This table holds calculated density, volume per atom and band gap for 15 crystals of space group Cm. The calculations were done in the unnamed code at the r2SCAN level. One column, the mean atomic mass, comes from the formula rather than from the calculations.

| crystal | density (g/cm³) | mean atomic mass (u) | volume per atom (Å³) | band gap (eV) |
|---|---|---|---|---|
| AlB5As2P4 | 3.58 | 29.56 | 13.72 | 0.985 |
| AlGa5P6 | 3.83 | 46.79 | 20.31 | 1.894 |
| SnC7 | 4.03 | 25.35 | 10.46 | 0.000 |
| Al4Sb3N | 4.32 | 60.90 | 23.43 | 0.000 |
| YInB2N4 | 4.70 | 35.17 | 12.42 | 1.075 |
| Zn3Be3TeSe5 | 4.94 | 62.14 | 20.89 | 2.483 |
| MnCdTeSe | 5.16 | 93.48 | 30.08 | 0.905 |
| GaIn7Sb7P | 5.52 | 109.80 | 33.05 | 0.000 |
| SiGeSnN4 | 6.28 | 39.35 | 10.41 | 1.613 |
| AlGaIn4N6 | 6.39 | 53.34 | 13.87 | 0.798 |
| Sr3Cu2PbO6 | 6.56 | 57.76 | 14.62 | 0.000 |
| ZrHf2SnO8 | 6.85 | 57.91 | 14.04 | 4.509 |
| TiW2MoO8 | 8.00 | 53.29 | 11.06 | 0.000 |
| Zr2HfTiN4 | 8.49 | 58.10 | 11.37 | 0.000 |
| Ni3Ag2Sn2 | 8.99 | 89.89 | 16.61 | 0.000 |

Crystals with a larger volume per atom mostly have a higher mean atomic mass as well. Compare AlGa5P6 with Zr2HfTiN4. The volume per atom of AlGa5P6 is larger (20.31 Å³ against 11.37 Å³), while its mean atomic mass is lower (46.79 u against 58.10 u), contrary to the tendency.